### Calculated density of states near the Fermi level, mean nearest-neighbour distance and work function for films that contain titanium

Here are density of states near the Fermi level, mean nearest-neighbour distance and work function for 10 films that contain titanium. All values come from PBEsol calculations run in GPAW.

```
crystal,crystal structure,film,DOS within 0.2 eV of the Fermi level (states/eV per atom),mean nearest-neighbour distance (Å),work function (eV)
Ti2N(001),rutile,7.5 Å,0.931,1.9933,3.20
Ti3V2C5(001),–,"11 Å, V at the surface",0.300,2.0348,4.27
TiNbN2(001),I4_1/amd,8.6 Å,0.458,2.0954,2.93
Ti2FeS4(001),C2/m,15.2 Å,0.501,2.2795,5.04
Ti3Be2Ga(10-10),P-3m1,3.7 Å,1.215,2.3974,3.68
TiMoSi4(001),P2/c,5.9 Å,0.567,2.4558,4.80
Ti2SeS(100),Imm2,8.2 Å,0.845,2.4563,3.75
TiSi(001),Pnma,5.0 Å,1.221,2.4587,4.36
Ti2Al3Co(110),P4mm,6.1 Å,1.071,2.5450,4.19
Ti3In(0001),P6_3/mmc,4.7 Å,2.207,2.7032,4.34
```

Of all crystals in the table, Ti3In(0001) has the highest density of states near the Fermi level (2.207 states/eV per atom) and Ti3V2C5(001) the lowest density of states near the Fermi level (0.300 states/eV per atom). In most cases the crystal with the higher density of states near the Fermi level also has the larger mean nearest-neighbour distance. Compare Ti2N(001) with Ti2FeS4(001): density of states near the Fermi level is 0.931 states/eV per atom and 0.501 states/eV per atom, mean nearest-neighbour distance is 1.9933 Å and 2.2795 Å. So Ti2N(001) has the higher density of states near the Fermi level but the smaller mean nearest-neighbour distance. Ti3Be2Ga(10-10) also goes against the trend when compared with Ti2SeS(100). It has the higher density of states near the Fermi level, 1.215 states/eV per atom to 0.845 states/eV per atom, and still its mean nearest-neighbour distance of 2.3974 Å is smaller than the 2.4563 Å found for Ti2SeS(100).